# Computed defect formation energy, density of states near the Fermi level and maximum shift of a host atom for nitrogen interstitials in crystals that contain nitrogen

The table lists the defect formation energy, density of states near the Fermi level and maximum shift of a host atom of 13 nitrogen interstitials in crystals that contain nitrogen, calculated with PBEsol in the unnamed code.

| crystal | crystal structure | defect | defect formation energy (eV) | DOS within 0.4 eV of the Fermi level (states/eV per atom) | max. shift of a host atom (Å) |
|---|---|---|---|---|---|
| Nb4CN2 | I-4m2 | N interstitial, cell of 36 atoms | -1.8 | 0.415 | 0.040 |
| Hf3N2 | R-3m | N interstitial, cell of 36 atoms | -3.4 | 0.326 | 0.082 |
| Ta4Nb4CN3 | P3m1 | N interstitial, cell of 49 atoms | -1.6 | 0.416 | 0.136 |
| Sc3GeN2 | P6_3/mmc | N interstitial, cell of 37 atoms | -0.1 | 0.218 | 0.197 |
| MoN | P6_3mc | N interstitial, cell of 33 atoms | 8.2 | 0.420 | 0.336 |
| MgHf2IN3 | P4/mmm | N interstitial, cell of 29 atoms | 1.5 | 0.123 | 0.464 |
| MgGeSbN | P3m1 | N interstitial, cell of 37 atoms | 0.9 | 0.109 | 0.571 |
| Zr4CN3 | C2/m | N interstitial, cell of 33 atoms | 2.0 | 0.251 | 0.580 |
| Y2Sc3N5 | R-3m | N interstitial, cell of 41 atoms | 2.6 | 0.098 | 0.627 |
| ZrTi2N3 | P-3m1 | N interstitial, cell of 25 atoms | 4.3 | 0.348 | 0.642 |
| TaWN2 | P-6m2 | N interstitial, cell of 37 atoms | 3.4 | 0.348 | 0.673 |
| Ta4N5 | I4/m | N interstitial, cell of 37 atoms | 4.4 | 0.172 | 0.712 |
| WMo7N8 | Pmm2 | N interstitial, cell of 33 atoms | 3.1 | 0.373 | 0.791 |

With 0.791 Å, the N interstitial in WMo7N8 has the largest maximum shift of a host atom of all entries, whereas the maximum shift of a host atom of the N interstitial in Nb4CN2, 0.040 Å, is the smallest. A higher defect formation energy is, for most entries, accompanied by a larger maximum shift of a host atom. The N interstitial in MoN and the N interstitial in Y2Sc3N5 run counter to this tendency. With 8.2 eV, the N interstitial in MoN has a higher defect formation energy than the N interstitial in Y2Sc3N5 with 2.6 eV, but a smaller maximum shift of a host atom: 0.336 Å compared with 0.627 Å. The N interstitial in ZrTi2N3 and the N interstitial in WMo7N8 form another such case. With 4.3 eV, the N interstitial in ZrTi2N3 has a higher defect formation energy than the N interstitial in WMo7N8 with 3.1 eV, but its maximum shift of a host atom is smaller, at 0.642 Å against 0.791 Å. Here the defects are neutral, and the energies are for atoms exchanged with the pure elements.